Crystals that contain tellurium: computed effective electron mass and effective hole mass

Using GPAW at the PBEsol level, we obtain the effective electron mass and effective hole mass of 7 crystals that contain tellurium, listed in the table. We take the crystal structures as relaxed with HSE06 and do not relax them again.

<table>
<tr><th>crystal</th><th>structure</th><th>electron mass (mₑ)</th><th>hole mass (mₑ)</th></tr>
<tr><td>ZnTe</td><td>zinc blende</td><td>0.079</td><td>0.177</td></tr>
<tr><td>AuSbTe</td><td>C2/c</td><td>0.155</td><td>0.178</td></tr>
<tr><td>BeTe</td><td>zinc blende</td><td>0.285</td><td>0.264</td></tr>
<tr><td>GaBiTeO6</td><td>P312</td><td>0.445</td><td>0.583</td></tr>
<tr><td>In6TeSe2S12</td><td>I4/m</td><td>0.285</td><td>1.579</td></tr>
<tr><td>In6Te2SeS12</td><td>I4/m</td><td>0.297</td><td>1.672</td></tr>
<tr><td>SrMnTeO6</td><td>P312</td><td>0.991</td><td>3.584</td></tr>
</table>

The effective hole mass and the effective electron mass tend to move together: where the effective hole mass is larger, the effective electron mass is usually larger too. A comparison of In6TeSe2S12 and GaBiTeO6 runs against this tendency. In6TeSe2S12 has the larger effective hole mass of the two (1.579 mₑ against 0.583 mₑ), while its effective electron mass (0.285 mₑ) is smaller than that of GaBiTeO6 (0.445 mₑ). The effective hole mass spans from 0.177 mₑ for ZnTe to 3.584 mₑ for SrMnTeO6. Whether each crystal can be made lies outside what these calculations show, and some exist only on paper.